Calculated values of the elastic constant C11, Young's modulus and elastic constant C12 are reported for 6 crystals that contain magnesium. SIESTA 5.4.2 was used throughout, with BLYP+D3(BJ) as the method.

\begin{tabular}{lrrrr}
\hline
crystal & structure & C11 (GPa) & Young's modulus (GPa) & C12 (GPa) \\
\hline
Mg2Si & antifluorite & 136 & 127 & 29.2 \\
Mg3As2 & P-3m1 & 116 & 83 & 56.7 \\
Mg3Sb2 & P-3m1 & 85 & 61 & 43.5 \\
Mg2ZnCdSe4 & P3m1 & 76 & 43 & 45.3 \\
Mg3Bi2 & P-3m1 & 71 & 52 & 38.7 \\
Mg2ZnCdTe4 & P3m1 & 60 & 34 & 36.9 \\
\hline
\end{tabular}

In most cases, the elastic constant C11 is higher where the Young's modulus is higher. Contrary to this tendency, Mg3Bi2 has a higher Young's modulus than Mg2ZnCdSe4 (52 GPa against 43 GPa), while its elastic constant C11 is lower (71 GPa against 76 GPa). The highest Young's modulus in the table is found for Mg2Si (127 GPa), and the lowest for Mg2ZnCdTe4 (34 GPa).